Below are mean nearest-neighbour distance and density for 12 crystals of space group I4/mmm that contain aluminium. The values were computed with PET-OMat-S, using UPET.

| crystal | mean nearest-neighbour distance (Å) | density (g/cm³) |
|---|---|---|
| Al2Mo | 2.692 | 5.4 |
| AlGa2 | 2.908 | 5.1 |
| AlTc2 | 2.622 | 8.7 |
| AlTl2 | 3.182 | 8.9 |
| Al3W | 2.707 | 7.2 |
| AlIn2 | 3.120 | 5.9 |
| TiNbAl12W2 | 2.700 | 5.6 |
| ThAl8Ni4 | 2.607 | 5.9 |
| MgAl2 | 2.871 | 2.4 |
| AlCu3Pt4 | 2.636 | 14.9 |
| Al6Ni | 2.683 | 3.5 |
| La12AlGaAs2 | 3.444 | 6.7 |

In this table, mean nearest-neighbour distance does not follow density in any clear way. The largest mean nearest-neighbour distance belongs to La12AlGaAs2, at 3.444 Å. The smallest belongs to ThAl8Ni4, at 2.607 Å. The series AlGa2 2.908 Å, AlIn2 3.120 Å, AlTl2 3.182 Å replaces one element by the next below it in its group. The mean nearest-neighbour distance rises at each step.